Here we have 11 point defects in crystals that contain tin, and the table gives their maximum atomic spin moment and change in volume per atom as we calculate them with PBEsol in the unnamed code.

\begin{tabular}{lrrrr}
\hline
crystal & crystal structure & defect & max. spin moment of an atom (μB) & change in volume (\%) \\
\hline
ZnAg2SnS4 & I-42m & V-doped, cell of 32 atoms & 0.9 & -2.1 \\
Ca2Sn3O8 & C2/m & Ga-doped, cell of 26 atoms & 0.1 & -1.9 \\
ZnSnO3 & R-3 & Fe-doped, cell of 40 atoms & 3.1 & -1.6 \\
InAuPd2Sn & P3m1 & Fe-doped, cell of 30 atoms & 1.9 & -0.8 \\
Si3Ge4Sn & I2\_12\_12\_1 & Fe-doped, cell of 32 atoms & 1.9 & -0.7 \\
SnSiO4 & Cmmm & 3.12\% N & 0.6 & 0.4 \\
CdSiSnO5 & C2/c & Al-doped, cell of 32 atoms & 0.1 & 0.9 \\
FeCu2SnS4 & Fmm2 & Ag-doped, cell of 32 atoms & 2.8 & 1.7 \\
MnCu2SnS4 & I-42m & Cd-doped, cell of 32 atoms & 3.7 & 2.7 \\
MoSn3O8 & Cmmm & 3.12\% P & 0.7 & 2.7 \\
SnO2 & rutile & 3.12\% P & 0.5 & 3.0 \\
\hline
\end{tabular}

If we plot maximum atomic spin moment against change in volume per atom for these crystals, we get no clear pattern. Averaging the maximum atomic spin moment over the 6 crystals that contain oxygen gives 0.8 μB. Over the remaining crystals it gives 2.2 μB.